For 6 crystals of space group Cmc2_1 that contain oxygen, static permittivity, refractive index and volume per atom were computed using PBE in VASP 6.6.1, and the results are collected below.

| crystal | static relative permittivity | long-wavelength refractive index | volume per atom (Å³) |
|---|---|---|---|
| Si2P2O | 9.8 | 2.72 | 18.95 |
| Si2As2O | 11.1 | 2.93 | 21.01 |
| Si2N2O | 6.2 | 1.83 | 12.18 |
| Li4GeS3O | 11.1 | 2.05 | 16.51 |
| Hf2N2O | 7.1 | 2.06 | 20.32 |
| Ti2N2O | 12.0 | 2.45 | 16.69 |

A higher refractive index tends to come with a larger volume per atom in this set. Si2P2O and Hf2N2O go against this: Si2P2O has the higher refractive index (2.72 against 2.06), yet its volume per atom is smaller, 18.95 Å³ against 20.32 Å³. The refractive index hardly separates Li4GeS3O (2.05) from Hf2N2O (2.06), yet the volume per atom does: 16.51 Å³ against 20.32 Å³.